### Crystals of space group Imm2: calculated density, density of states near the Fermi level and volume per atom

For 14 crystals of space group Imm2 I computed density, density of states near the Fermi level and volume per atom at the PBE+D3 level in CP2K 2026.2. The table gives the values. The column with the mean atomic mass comes from the formulas, not from the calculations.

```
crystal      mean atomic mass (u)  density (g/cm³)  DOS within 0.2 eV of the Fermi level (states/eV per atom)  volume per atom (Å³)
In2B3P5                     41.69            4.251                                                       0.02                16.288
In2B3As5                    63.67            5.592                                                       0.03                18.907
Al3As2N                     40.80            3.768                                                       0.03                17.980
Ga3As2N                     62.17            5.473                                                       0.03                18.864
Si2Ge3C                     47.68            4.362                                                       0.07                18.151
GeSn3C2                     75.46            6.198                                                       0.08                20.217
SrCuPbO3                    67.73            7.384                                                       0.13                15.231
Si3GeC2                     30.15            3.803                                                       0.13                13.164
Al2Ga3Sb3N2                 65.64            5.259                                                       0.15                20.727
GePb3C2                    119.71            8.672                                                       0.16                22.921
GeSn2Pb3                   155.27            6.876                                                       0.21                37.497
SrAl2In2                    74.24            4.820                                                       0.26                25.578
CaAl2In2                    64.74            4.384                                                       0.29                24.518
In2AuSb3                   131.98            6.570                                                       0.44                33.356
```

The mean atomic mass and the density tend to rise together: a higher mean atomic mass usually comes with a higher density. SrAl2In2 and In2B3As5 are an exception. SrAl2In2 has the higher mean atomic mass (74.24 u against 63.67 u). Yet its density is lower, at 4.820 g/cm³ against 5.592 g/cm³. I find SrAl2In2 less dense than In2B3As5 despite its heavier atoms. The volume per atom explains it: 25.578 Å³ against 18.907 Å³. Density is mean atomic mass over volume per atom, so the larger volume of SrAl2In2 more than offsets its heavier atoms. For the 3 crystals that contain lead, the density averages 7.644 g/cm³. For all other crystals in the table it averages 4.953 g/cm³. The largest value of density in this set, 8.672 g/cm³, is that of GePb3C2. The smallest, 3.768 g/cm³, is that of Al3As2N.